# Calculated band gaps for crystals of space group P2_1/c

For 11 crystals of space group P2_1/c, the band gaps were calculated with r2SCAN using VASP, and the results are collected in the table below. Of the quantities tabulated, only the mean atomic mass is obtained from the formula rather than calculated.

| crystal | mean atomic mass (u) | band gap (eV) |
|---|---|---|
| AlWO4 | 46 | 0.000 |
| CoSb2 | 101 | 0.000 |
| V2O5 | 26 | 1.947 |
| SrSnS2 | 68 | 1.534 |
| RhP2 | 55 | 0.472 |
| K2CO3 | 23 | 4.613 |
| Ba2Bi2O5 | 86 | 2.300 |
| LaAs2 | 96 | 0.319 |
| MgSc2GeO6 | 28 | 5.031 |
| PdIrGe2 | 111 | 0.000 |
| MnSe2O6 | 34 | 2.060 |

Taken as a whole, the table suggests that a smaller band gap usually accompanies a higher mean atomic mass. Ba2Bi2O5 and AlWO4 illustrate an exception: the mean atomic mass of Ba2Bi2O5 (86 u) is higher than that of AlWO4 (46 u), but the band gap of Ba2Bi2O5 (2.300 eV) is larger than that of AlWO4 (0.000 eV). The 6 crystals that contain oxygen have a mean band gap of 2.659 eV, against 0.465 eV for the rest.